Table of point defects in crystals that contain fluorine with gap between filled and empty levels and distance to the site's neighbours

Here are 15 point defects in crystals that contain fluorine with their gap between filled and empty levels and distance to the site's neighbours. These values come from PBEsol calculations run in VASP.

```
crystal    crystal structure                                                            defect  gap between filled and empty levels (eV)  mean distance to neighbours (Å)
Mg3ZnF8                 C2/m                                                          8.33% Na                                     0.000                             2.19
PbF2                    R-3m  O-doped, −3% biaxial strain in the (111) plane, cell of 24 atoms                                     0.000                             2.73
K9Te3H2F               P-3m1                                        Sb-doped, cell of 30 atoms                                     0.000                             3.75
SrAgSF                P4/nmm                                        Bi-doped, cell of 32 atoms                                     0.000                             2.67
RbZnF3      cubic perovskite                                        Al-doped, cell of 40 atoms                                     0.000                             1.84
LiCd5O3F5                R3m                                        In-doped, cell of 28 atoms                                     0.000                             2.09
KNiF3       cubic perovskite                                        Au-doped, cell of 30 atoms                                     0.048                             2.25
BaClF                 P4/nmm                                        Se-doped, cell of 24 atoms                                     0.218                             3.28
SnF2                P4_12_12                                                            25% In                                     0.288                             2.20
Cs4IClF2                P4/m                                        Te-doped, cell of 32 atoms                                     0.361                             3.78
CsHF2                 I4/mcm                                         O-doped, cell of 32 atoms                                     0.472                             1.09
SrF2                    Pnma                                         O-doped, cell of 24 atoms                                     0.736                             2.67
Mg3CdF8                 C2/m                                                           6.25% O                                     0.779                             2.08
Tl2SiF6                Fm-3m                                        Zn-doped, cell of 36 atoms                                     0.823                             2.91
AlF3                    R-3c                                        Cl-doped, cell of 32 atoms                                     6.019                             2.19
```

Although SnF2 with 25% In and Cl-doped AlF3 nearly match in distance to the site's neighbours (2.20 Å, 2.19 Å), their gap between filled and empty levels values of 0.288 eV and 6.019 eV are clearly apart. If you compare the distance to the site's neighbours column with the gap between filled and empty levels column, there is no clear pattern between them in this set.